# A worked example: work function, surface energy and mean nearest-neighbour distance in films with (001) faces

Each row of the table is one of 12 films with (001) faces, and the columns give the work function, surface energy and mean nearest-neighbour distance. These values were obtained by calculation with LDA in SIESTA.

```
crystal	crystal structure	film	work function (eV)	surface energy (J/m²)	mean nearest-neighbour distance (Å)
Pt2Mo(001)	Immm	12.4 Å	5.463	3.1	2.683
Ru(001)	fcc	9.4 Å	4.976	3.8	2.599
NiSi(001)	P2_13	9.0 Å	4.850	1.3	2.293
Ni2Cu5(001)	C2/m	14.9 Å	4.839	2.8	2.427
NiSb2(001)	Pnnm	7.8 Å	4.740	1.3	2.438
CrGeTe2(001)	Pnnm	8.1 Å	4.514	0.6	2.720
Zn2Ni3Sn2(001)	C2/m	9.4 Å	4.270	1.8	2.406
Al2Ni(001)	Immm	8.0 Å	4.074	1.8	2.519
TiWO4(001)	P-42_1m	11.6 Å	4.050	2.0	1.910
Ti2NbN3(001)	I4/mmm	6.4 Å	3.277	1.9	2.070
Ti2N(001)	I4_1/amd	4.4 Å	3.197	2.2	2.064
HfN(001)	rock salt	11.4 Å	2.403	1.9	2.190
```

In this table, mean nearest-neighbour distance and work function tend to move in the same direction, with a larger mean nearest-neighbour distance in most cases pairing with a larger work function. Al2Ni(001) and NiSi(001) run against this tendency. Al2Ni(001) has the larger mean nearest-neighbour distance of the two (2.519 Å and 2.293 Å), while its work function is smaller (4.074 eV and 4.850 eV). HfN(001) and TiWO4(001) break the trend as well: HfN(001) has the larger mean nearest-neighbour distance (2.190 Å against 1.910 Å), yet its work function of 2.403 eV is smaller than the 4.050 eV of TiWO4(001).